The following table gives calculated effective hole mass, band gap, density and formation energy for 9 crystals that contain oxygen. The calculations used r2SCAN+rVV10 and were carried out in VASP.

```
crystal	structure	hole mass (mₑ)	band gap (eV)	density (g/cm³)	formation energy (eV/atom)
HfPbO3	cubic perovskite	0.49	2.899	10.380	-2.8805
HfTiPb2O6	P4/mmm	0.45	1.976	9.445	-2.7622
Pb2OF2	C2/m	0.77	3.113	7.991	-2.0361
PbSbAsO6	P312	0.64	2.590	6.800	-1.5699
Sn5PbO8	P-1	0.85	1.465	6.588	-1.4849
LaScO3	P3m1	1.99	3.964	5.603	-3.7103
ScAlO3	cubic perovskite	0.65	1.823	4.257	-3.2846
Cr2SCl2O	Pmm2	0.95	0.955	3.404	-1.4707
BaSc2B2O7	R32	2.46	4.464	2.828	-3.2076
```

The table shows an inverse tendency between effective hole mass and density. A larger effective hole mass mostly comes with a lower density. Sn5PbO8 and ScAlO3 go against this tendency. The effective hole mass of Sn5PbO8 (0.85 mₑ) is larger than that of ScAlO3 (0.65 mₑ), yet its density (6.588 g/cm³) is higher than the density of ScAlO3 (4.257 g/cm³). Group the rows into the 3 crystals that contain scandium and the rest. The first group has a mean effective hole mass of 1.70 mₑ, the second a mean of 0.69 mₑ. Of the crystals listed, BaSc2B2O7 has the largest effective hole mass (2.46 mₑ) and HfTiPb2O6 has the smallest effective hole mass (0.45 mₑ).